## Fluorine-doped crystals: distance to the site's neighbours and substitution energy

Entries: 14 fluorine-doped crystals. For each, distance to the site's neighbours and substitution energy as calculated with PBE (unnamed code).

| crystal | crystal structure | defect | mean distance to neighbours (Å) | substitution energy (eV) |
|---|---|---|---|---|
| SiO2 | P6_322 | F-doped, cell of 36 atoms | 1.93 | 3.66 |
| Ti3NbAl2C2 | P3m1 | F-doped, cell of 32 atoms | 2.27 | 0.00 |
| Mg2TiGeO6 | R3 | F-doped, cell of 40 atoms | 2.17 | 0.30 |
| NaNbO3 | R3c | F-doped, cell of 30 atoms | 2.26 | -0.64 |
| SnSO | P2_13 | F-doped, cell of 48 atoms | 2.35 | -1.17 |
| Hf3TiC2N2 | P4mm | F-doped, cell of 32 atoms | 2.47 | -1.03 |
| NiSbO3 | R3 | F-doped, cell of 40 atoms | 2.31 | -0.44 |
| Ti3O | P-31c | F-doped, cell of 48 atoms | 2.21 | 2.05 |
| Ti4O5 | I4/m | F-doped, cell of 36 atoms | 2.31 | 1.37 |
| Zn2GeSnO6 | R3 | F-doped, cell of 40 atoms | 2.27 | -0.09 |
| Sc2GaInO6 | Cm | F-doped, cell of 30 atoms | 2.13 | 0.43 |
| TaWO4 | P-42_1m | F-doped, cell of 24 atoms | 2.25 | 0.24 |
| CrMo7N8 | Cm | F-doped, cell of 32 atoms | 2.37 | -0.13 |
| YTaO4 | P2/c | F-doped, cell of 24 atoms | 2.18 | 1.54 |

Range of distance to the site's neighbours: from 1.93 Å for F-doped SiO2 to 2.47 Å for F-doped Hf3TiC2N2. Where the substitution energy is higher, the distance to the site's neighbours is mostly smaller. Exception: F-doped Ti4O5 has the higher substitution energy (1.37 eV vs -0.64 eV for F-doped NaNbO3), but its distance to the site's neighbours is larger (2.31 Å vs 2.26 Å). Mean distance to the site's neighbours: 2.22 Å for the 11 crystals that contain oxygen, 2.37 Å for the others.

Defect energies: neutral defects, atoms exchanged with the pure elements.